Crystals of four elements: net spin moments per atom

We calculated the net spin moments per atom of 15 crystals of four elements. The method was r2SCAN. The program was VASP. The results are collected in the table below. The structures used here were not relaxed with the same method. They were relaxed beforehand with PBE+U. The mean atomic mass is not a calculated result. It follows directly from the chemical formula.

| crystal | mean atomic mass (u) | net moment per atom (μB) |
|---|---|---|
| KTaMn3O9 (Pmn2_1) | 37.8 | 0.643 |
| MnCu3RhO5 (P2/m) | 42.8 | 0.542 |
| NaZrMnF7 (Cmcm) | 30.2 | 0.500 |
| Mg2CrGeO5 (P4/nmm) | 28.1 | 0.436 |
| CrCuPtF6 (P-31c) | 47.2 | 0.378 |
| Sr3CoRhO6 (C2/c) | 47.3 | 0.364 |
| RbK2MnF7 (P4/mbm) | 32.0 | 0.273 |
| VCrNi2O6 (P2_1/m) | 31.6 | 0.100 |
| CrBiS2O8 (Aem2) | 37.8 | 0.083 |
| Na2MnTlF7 (Ima2) | 39.8 | 0.000 |
| RbMnZnF6 (Imma) | 35.5 | 0.000 |
| CaLaCrO4 (Cmcm) | 42.1 | 0.000 |
| Li3Fe4SbO8 (C2/m) | 30.9 | 0.000 |
| BaCo2Bi2O7 (C2) | 65.4 | 0.000 |
| RbScCoF6 (Imma) | 33.7 | 0.000 |

Does the net spin moment per atom depend on the mean atomic mass here? The table gives no clear sign of it.